Zirconium-doped crystals: change in volume per atom and distance to the site's neighbours

The following table gives calculated values of change in volume per atom and distance to the site's neighbours for 11 zirconium-doped crystals. All calculations used PET-OMat-S and were run in UPET.

| crystal | crystal structure | defect | change in volume (%) | mean distance to neighbours (Å) |
|---|---|---|---|---|
| BaTiO3 | Cmm2 | Zr-doped, +3% biaxial strain in the (110) plane, cell of 30 atoms | 1.09 | 2.00 |
| Y3Sc2In3N8 | Pm | Zr-doped, cell of 32 atoms | 0.65 | 2.13 |
| YAlO3 | Imma | Zr-doped, cell of 40 atoms | -0.52 | 2.17 |
| Ta | bcc | Zr-doped, cell of 32 atoms | 0.66 | 2.93 |
| HfTi3C2N2 | Pm | Zr-doped, cell of 32 atoms | 1.89 | 2.22 |
| La5YO9 | P3m1 | Zr-doped, cell of 45 atoms | -1.82 | 2.09 |
| ScAl | CsCl type | Zr-doped, cell of 32 atoms | -0.04 | 2.93 |
| Ti2CN | R-3m | Zr-doped, cell of 28 atoms | 2.17 | 2.22 |
| Ti5Nb | P6/mmm | Zr-doped, cell of 36 atoms | 0.98 | 3.04 |
| HfNi2 | cubic Laves | Zr-doped, cell of 24 atoms | 0.23 | 2.90 |
| Th3Na | Cu3Au type | Zr-doped, cell of 32 atoms | -0.80 | 3.50 |

Plotting the change in volume per atom against the distance to the site's neighbours for these entries gives no recognizable trend. The distance to the site's neighbours hardly separates Zr-doped Y3Sc2In3N8 (2.13 Å) from Zr-doped La5YO9 (2.09 Å). The change in volume per atom does: 0.65 % against -1.82 %.